**Crystals that contain selenium compared by band gaps**

Below are band gaps of 9 crystals that contain selenium. None of the values is measured. They were computed in VASP 6.6.1 with G0W0@HSE06. Before these calculations, each structure was relaxed with r2SCAN+rVV10. The mean atomic mass column needs no calculation. The formula alone fixes it.

```
crystal	mean atomic mass (u)	band gap (eV)
Pb2TeSe (Pmn2_1)	155.2	0.993
Mo2TeSe2S (P3m1)	84.9	1.098
Pb3Te2Se (P-3m1)	159.3	1.120
Ge5Sn3Se8 (Cm)	84.4	1.320
Ge7SnSe8 (Cm)	78.7	1.327
GeSe (Pnma)	75.8	1.341
MoSe2 (P6_3/mmc)	84.6	1.383
Se2C (Pnma)	56.7	4.100
Se2C (Pna2_1)	56.7	4.367
```

Se2C (Pna2_1) has the largest band gap in the table: 4.367 eV. Pb2TeSe has the smallest: 0.993 eV. The trend is negative. A larger band gap usually comes with a lower mean atomic mass. Compare MoSe2 with Ge7SnSe8. The band gap of MoSe2 is larger, at 1.383 eV against 1.327 eV. The mean atomic mass of MoSe2 is higher, at 84.6 u against 78.7 u. This breaks the trend. Mean band gap: 1.070 eV for the 3 crystals that contain tellurium, 2.306 eV for all others.